For 6 crystals that contain iodine we computed the Poisson's ratio, Young's modulus, formation energy and maximum zone-centre phonon frequency without LO shift with rev-vdW-DF2 in CP2K, and the results are collected in the table.

| crystal | structure | Poisson's ratio | Young's modulus (GPa) | formation energy (eV/atom) | max. phonon at Γ, no LO shift (cm⁻¹) |
|---|---|---|---|---|---|
| Ag2PbBiI | P3m1 | 0.4117 | 15.64 | −0.054 | 123.1 |
| Ag2PbSbI | P3m1 | 0.4145 | 16.16 | −0.130 | 151.9 |
| Rb2Ge2I3Cl3 | Pmmm | 0.2784 | 30.53 | −1.259 | 145.6 |
| CsRbPdIBr5 | Imm2 | 0.2894 | 18.52 | −1.269 | 242.6 |
| K3BaSe2I | P4/mmm | 0.2750 | 25.28 | −1.428 | 154.2 |
| Rb2Sr2I3Cl3 | Pmmm | 0.3030 | 21.82 | −2.134 | 262.8 |

A lower formation energy is usually found in the crystals with a higher maximum zone-centre phonon frequency without LO shift, although not in every case. The tendency does not hold for Ag2PbSbI and Rb2Ge2I3Cl3. The maximum zone-centre phonon frequency without LO shift of Ag2PbSbI is higher, 151.9 cm⁻¹ compared with 145.6 cm⁻¹, but its formation energy, −0.130 eV/atom, is higher than that of Rb2Ge2I3Cl3, −1.259 eV/atom. The 3 crystals that contain rubidium have a mean maximum zone-centre phonon frequency without LO shift of 217.0 cm⁻¹, the others one of 143.1 cm⁻¹. The maximum zone-centre phonon frequency without LO shift of Ag2PbSbI (151.9 cm⁻¹) is very close to that of K3BaSe2I (154.2 cm⁻¹), while the formation energy is clearly different: −0.130 eV/atom for Ag2PbSbI and −1.428 eV/atom for K3BaSe2I. The highest maximum zone-centre phonon frequency without LO shift belongs to Rb2Sr2I3Cl3 (262.8 cm⁻¹), the lowest maximum zone-centre phonon frequency without LO shift to Ag2PbBiI (123.1 cm⁻¹).

Whether a given crystal can be made is outside what these calculations reveal, and a few of those listed exist only on paper.